# The mean nearest-neighbour distance and electron mean free path at 300 K of crystals that contain carbon from calculation

Below are the mean nearest-neighbour distance and electron mean free path at 300 K of 16 crystals that contain carbon, all calculated with PBEsol using the unnamed plane-wave code. The calculations here do not establish that each crystal can be made. A few of them exist only on paper.

```
crystal	structure	mean nearest-neighbour distance (Å)	electron mean free path at 300 K (nm)
AlMoC2	P-6m2	2.01	15
TaNbC2	P-4m2	2.08	6
WMoC	Pmn2_1	2.10	4
Ti2C	CdI2 type	2.10	7
Ti3CN2	I4/mmm	2.11	6
Hf2CN	R3m	2.12	10
Ta2Nb2CN	P3m1	2.16	7
ZrTi3C4	Cmmm	2.17	18
NbWCN	P3m1	2.18	10
TaNb4CN4	P3m1	2.21	10
HfTiC2	R-3m	2.21	20
TaC	rock salt	2.22	5
ZrNbCN	I4_1md	2.22	3
HfTa2C3	P-3m1	2.24	6
Hf2TaC3	I4/mmm	2.24	9
ZrHf2CN2	P3m1	2.25	7
```

I see no clear connection between the electron mean free path at 300 K and the mean nearest-neighbour distance of these crystals. The electron mean free path at 300 K is longest for HfTiC2 (20 nm) and shortest for ZrNbCN (3 nm).